# Crystals that contain iodine compared by transverse speed of sound, maximum zone-centre phonon frequency without LO shift and density

We calculated the transverse speed of sound, maximum zone-centre phonon frequency without LO shift and density of 9 crystals that contain iodine. The method was PET-OMat-S, and the runs were done in UPET 0.3.1.

```
crystal,structure,transverse speed of sound (km/s),"max. phonon at Γ, no LO shift (cm⁻¹)",density (g/cm³)
K2SnI6,P2_1/c,0.69,153,3.920
CsPbI3,cubic perovskite,1.19,61,4.576
Cd4Sb6ICl,C2,1.45,176,5.369
NaLaBiI,P4/mmm,1.68,118,5.678
CrCuAsI,R3m,1.74,257,5.803
SrLi4Se2I2,P4/mmm,1.81,384,3.389
Li2IBr,P4/mmm,1.92,242,3.773
Fe2PI,R-3m,2.48,385,6.878
NaTiIN,R3m,2.57,361,4.693
```

In the table, Fe2PI has the highest maximum zone-centre phonon frequency without LO shift. That value is 385 cm⁻¹. At the other end sits CsPbI3, with 61 cm⁻¹. The transverse speed of sound and the maximum zone-centre phonon frequency without LO shift tend to move together. A higher transverse speed of sound usually comes with a higher maximum zone-centre phonon frequency without LO shift. There can be exceptions. CsPbI3 and K2SnI6 break the pattern. The transverse speed of sound of CsPbI3 is higher: 1.19 km/s against 0.69 km/s. But its maximum zone-centre phonon frequency without LO shift is lower: 61 cm⁻¹ against 153 cm⁻¹.